### Computed densities of states near the Fermi level, crystals that contain aluminium

Calculations with PBEsol in GPAW 26.7.0 gave the densities of states near the Fermi level of the 8 crystals that contain aluminium in this table. The mean atomic mass is not a calculated result. It follows from the formula.

```
crystal,structure,DOS within 0.2 eV of the Fermi level (states/eV per atom),mean atomic mass (u)
Mn4AlGaB4,Cmmm,0.571,36.0
NbAl2,I4/mmm,0.731,49.0
AlIn,CsCl type,0.452,70.9
Al3CuPtIr,Pmmm,0.342,88.6
Al3InAu2,Fmm2,0.354,98.3
ScAl2Sb3,P-6m2,0.451,77.4
Al3InC3,P-6m2,0.273,33.1
Zr3Hf3Al2N2,Amm2,0.520,89.1
```

The density of states near the Fermi level ranges from 0.273 states/eV per atom for Al3InC3 to 0.731 states/eV per atom for NbAl2. The density of states near the Fermi level gives no clear guide to the mean atomic mass here. Split the table: 3 crystals contain indium, with a mean density of states near the Fermi level of 0.360 states/eV per atom. The others average 0.523 states/eV per atom.